# Effective hole mass and minimum direct gap of crystals of two elements

The table lists the effective hole mass and minimum direct gap of 10 crystals of two elements. All values were calculated with WC in GPAW.

```
crystal    structure  hole mass (mₑ)  minimum direct gap (eV)
GeO2        P4_12_12             2.7                    3.231
NaN3            R-3m             2.3                    4.493
SiC         wurtzite             0.7                    3.868
SiC      zinc blende             0.5                    4.471
SiSn     zinc blende             0.1                    0.613
SiO2        P4_12_12             1.8                    5.628
BaSe       CsCl type             0.3                    1.231
BP          wurtzite             0.4                    2.719
PbCl2         rutile             1.1                    2.988
BeO         P4_2/mnm             1.2                    6.948
```

GeO2 has the largest effective hole mass in the table, at 2.7 mₑ. SiSn has the smallest, at 0.1 mₑ. The table shows a tendency. The minimum direct gap mostly grows with the effective hole mass. GeO2 and BeO go against this tendency. The effective hole mass of GeO2 is larger, at 2.7 mₑ against 1.2 mₑ. Yet its minimum direct gap is smaller, at 3.231 eV against 6.948 eV. Of the crystals in the table, 3 contain oxygen. For these, the effective hole mass averages 1.9 mₑ. For the rest, it averages 0.8 mₑ.